Calculated volume per atom and density for crystals of space group P4/nmm

The volume per atom and density of 11 crystals of space group P4/nmm are tabulated below. I obtained them from calculations with RPBE, carried out in SIESTA 5.4.2. The mean atomic mass in the table is not a calculated result. It follows directly from the chemical formula.

| crystal | volume per atom (Å³) | mean atomic mass (u) | density (g/cm³) |
|---|---|---|---|
| NbPO5 | 13.097 | 29.1 | 3.69 |
| YTiSi | 21.070 | 55.0 | 4.33 |
| ZrSiS | 17.469 | 50.5 | 4.80 |
| LaClO | 20.614 | 63.5 | 5.11 |
| YFeSi | 18.104 | 57.6 | 5.28 |
| YMoSi | 19.840 | 71.0 | 5.94 |
| LuClO | 20.322 | 75.5 | 6.17 |
| WO3 | 14.742 | 58.0 | 6.53 |
| LaFeBiO | 22.666 | 104.9 | 7.69 |
| TaVN | 11.930 | 82.0 | 11.41 |
| TaNbN | 13.480 | 96.0 | 11.82 |

Sorting the table by mean atomic mass puts most crystals in a similar order by density, so a higher mean atomic mass usually means a higher density. One exception is YMoSi: its mean atomic mass is higher than that of WO3 (71.0 u against 58.0 u), yet its density is lower (5.94 g/cm³ against 6.53 g/cm³). Although the atoms of YMoSi are heavier, it is less dense than WO3 because they take up more room, 19.840 Å³ per atom against 14.742 Å³. I find the highest density for TaNbN, 11.82 g/cm³, and the lowest density for NbPO5, 3.69 g/cm³. The 4 crystals that contain silicon have a mean density of 5.09 g/cm³. For the others the mean is 7.49 g/cm³.